Below are calculated distance to the site's neighbours and change in volume per atom for 10 point defects in crystals that contain silicon. Method: SG4, program: VASP 6.6.1.

```
crystal,crystal structure,defect,mean distance to neighbours (Å),change in volume (%)
SiC,P6_3mc,16.7% Mo,2.0269,3.68
Si7Ge,R-3m,"Mg-doped, cell of 32 atoms",2.6845,2.01
WSi2,P6_222,"Pt-doped, cell of 27 atoms",2.6339,1.59
FeSi,CsCl type,"Ge-doped, cell of 32 atoms",2.3967,0.84
CdCu2SiS4,Pmn2_1,"Ge-doped, cell of 32 atoms",2.2382,0.83
Sr3SiO,Imma,"Sn-doped, cell of 40 atoms",3.5947,0.80
Pt2Si,P-62m,5.56% Ni,2.7096,-0.91
ZrNi2Si2,I4/mmm,"Ti-doped, cell of 25 atoms",2.9457,-1.06
MgCu2SiSe4,Pmn2_1,"S-doped, cell of 32 atoms",2.2840,-1.13
ZnCuAgSiTe4,I-4,"B-doped, cell of 32 atoms",2.2980,-2.59
```

The largest change in volume per atom belongs to SiC with 16.7% Mo (3.68 %), the smallest to B-doped ZnCuAgSiTe4 (-2.59 %). I don't see any clear relation between change in volume per atom and distance to the site's neighbours in this table. 3 of the crystals contain copper. Their change in volume per atom averages -0.96 %, while the others come to 0.99 %.